Defect formation energy, outward shift of the neighbours and maximum shift of a host atom across point defects in crystals that contain chlorine

Here are calculated defect formation energy, outward shift of the neighbours and maximum shift of a host atom for 8 point defects in crystals that contain chlorine. The calculations were done with PBE in Quantum ESPRESSO 7.5.

| crystal | crystal structure | defect | defect formation energy (eV) | mean outward shift of neighbours (Å) | max. shift of a host atom (Å) |
|---|---|---|---|---|---|
| LuBi2ClO4 | P4/mmm | Bi vacancy, cell of 31 atoms | 6.6 | 0.275 | 0.29 |
| NaCl | rock salt | Cl vacancy, cell of 31 atoms | 4.6 | 0.035 | 0.03 |
| K3Mn2Cl7 | I4/mmm | Cl vacancy (site 3 of 3), cell of 23 atoms | 3.2 | 0.287 | 0.29 |
| Au2BrCl | I4_1md | Cl vacancy, −2.4% biaxial strain in the (001) plane, cell of 31 atoms | 1.9 | 0.137 | 0.84 |
| CdCl2 | – | Cl vacancy, sheet, cell of 35 atoms | 1.5 | -0.022 | 0.16 |
| Zr2Ge2PCl | P4mm | Cl-on-Ge antisite, cell of 24 atoms | 1.1 | 0.078 | 0.16 |
| FeH4Cl2O2 | C2/m | H vacancy, cell of 35 atoms | 0.7 | 0.085 | 0.27 |
| Cs2KScCl6 | Fm-3m | K-on-Cs antisite, cell of 30 atoms | 0.5 | -0.027 | 0.04 |

Crystals with a larger maximum shift of a host atom mostly have a larger outward shift of the neighbours as well, though not in every case. One exception is the Cl vacancy in Au2BrCl: its maximum shift of a host atom is larger than that of the Cl vacancy in K3Mn2Cl7 (0.84 Å against 0.29 Å), yet its outward shift of the neighbours is smaller (0.137 Å against 0.287 Å). Outward shift of the neighbours ranges from -0.027 Å for the K-on-Cs antisite in Cs2KScCl6 up to 0.287 Å for the Cl vacancy in K3Mn2Cl7.